This table contains calculated values of net spin moments per atom for 11 crystals of space group R-3. The calculations used r2SCAN and were carried out in VASP 6.6.1. The geometries are those obtained from an earlier relaxation with PBE. Mean atomic mass is listed for reference. It is determined by the formula and not by the calculations.

| crystal | net moment per atom (μB) | mean atomic mass (u) |
|---|---|---|
| Fe5CuSe6 | 1.261 | 68 |
| Cr2Te3 | 1.213 | 97 |
| Cr2Se3 | 1.200 | 68 |
| Cr2S3 | 1.200 | 40 |
| La2GaFeO6 | 0.500 | 50 |
| Pr2TiAlO6 | 0.500 | 45 |
| FeNiO3 | 0.400 | 33 |
| LiRuF6 | 0.375 | 28 |
| CuSnF6 | 0.125 | 37 |
| K2LiOs2O6 | 0.104 | 51 |
| CaLi3MnN3 | 0.000 | 20 |

Of all entries, Fe5CuSe6 has the largest net spin moment per atom, 1.261 μB, and CaLi3MnN3 the smallest, 0.000 μB. In general, where the mean atomic mass is higher, the net spin moment per atom is larger too. The tendency does not hold for K2LiOs2O6 compared with Cr2S3. Although the mean atomic mass of K2LiOs2O6 is higher (51 u against 40 u), its net spin moment per atom, 0.104 μB, is smaller than the 1.200 μB of Cr2S3. The 3 crystals that contain chromium have a mean net spin moment per atom of 1.204 μB. The others have a mean of 0.408 μB. Whether each of these crystals can actually be made is not determined by such calculations. Some are known only on paper.